**Effective electron mass, Young's modulus, volume per atom and longitudinal speed of sound calculated for crystals that contain magnesium**

The table below gives effective electron mass, Young's modulus, volume per atom and longitudinal speed of sound for 13 crystals that contain magnesium. All values were obtained from LDA calculations carried out in SIESTA 5.4.2.

| crystal | electron mass (mₑ) | Young's modulus (GPa) | volume per atom (Å³) | longitudinal speed of sound (km/s) |
|---|---|---|---|---|
| MgCdHgTe3 (P3m1) | 0.05 | 35 | 33.2 | 3.2 |
| MgCdHgSe3 (P3m1) | 0.04 | 37 | 27.2 | 3.5 |
| MgTe (wurtzite) | 0.16 | 33 | 32.9 | 3.8 |
| Mg3Te2Se (I-4m2) | 0.18 | 36 | 30.5 | 4.0 |
| Mg3CdTe2SeS (Pmm2) | 0.18 | 38 | 28.4 | 4.0 |
| MgCdHgS3 (P3m1) | 0.10 | 44 | 23.7 | 4.1 |
| Mg2TeS (Cm) | 0.22 | 33 | 27.0 | 4.2 |
| MgZnSe2 (Pmc2_1) | 0.14 | 52 | 24.0 | 4.5 |
| CaMgSe2 (P4/mmm) | 0.26 | 96 | 22.4 | 5.2 |
| MgSe (rock salt) | 0.28 | 115 | 20.0 | 5.5 |
| MgZnSn2O6 (R3) | 0.22 | 190 | 11.2 | 6.5 |
| MgBeO2 (P3m1) | 0.43 | 147 | 9.2 | 8.8 |
| MgBe3O4 (Pm) | 0.52 | 233 | 7.9 | 10.1 |

For MgCdHgS3 44 GPa, MgCdHgSe3 37 GPa, MgCdHgTe3 35 GPa, which varies one element down a group of the periodic table, each step lowers the Young's modulus. As a rule, though not without exceptions, the crystals with the higher Young's moduli show the smaller volumes per atom. An example that departs from the trend is Mg3Te2Se. Its Young's modulus of 36 GPa lies above the 33 GPa of Mg2TeS, yet its volume per atom is larger: 30.5 Å³ against 27.0 Å³.

These results do not indicate whether the crystals can all be made. Some of them have so far existed only on paper.